Listed below are the formation energy and mean nearest-neighbour distance of 10 crystals of space group P3m1 that contain carbon. The numbers come from calculations with PET-OMat-S+D3(BJ) as the method and UPET as the code. No calculation enters the mean atomic mass, which follows from the composition given by each formula.

| crystal | formation energy (eV/atom) | mean nearest-neighbour distance (Å) | mean atomic mass (u) |
|---|---|---|---|
| SiC | -0.3109 | 1.8810 | 20 |
| TiSiC2 | -0.1529 | 1.9327 | 25 |
| HfSiC2 | -0.1376 | 1.9802 | 58 |
| Si3GeC4 | -0.1366 | 1.8904 | 26 |
| Si7SnC8 | -0.1017 | 1.8925 | 26 |
| GeSiC2 | 0.0329 | 1.9111 | 31 |
| Si3SnC4 | 0.0788 | 1.9038 | 31 |
| Si3PbC4 | 0.3345 | 1.9103 | 42 |
| SiSnC2 | 0.3725 | 1.9726 | 43 |
| SiPbC2 | 0.8376 | 2.0038 | 65 |

No crystal here exceeds SiPbC2 in mean nearest-neighbour distance, which reaches 2.0038 Å, and none falls below SiC, which comes to 1.8810 Å. Crystals with a higher mean atomic mass tend to have a larger mean nearest-neighbour distance as well. Compare Si3SnC4 with TiSiC2: although Si3SnC4 has the higher mean atomic mass, 31 u as opposed to 25 u, its mean nearest-neighbour distance (1.9038 Å) is smaller than that of TiSiC2 (1.9327 Å). Moving one element down its group gives the series Si3GeC4 1.8904 Å, Si3SnC4 1.9038 Å, Si3PbC4 1.9103 Å, and the mean nearest-neighbour distance rises throughout.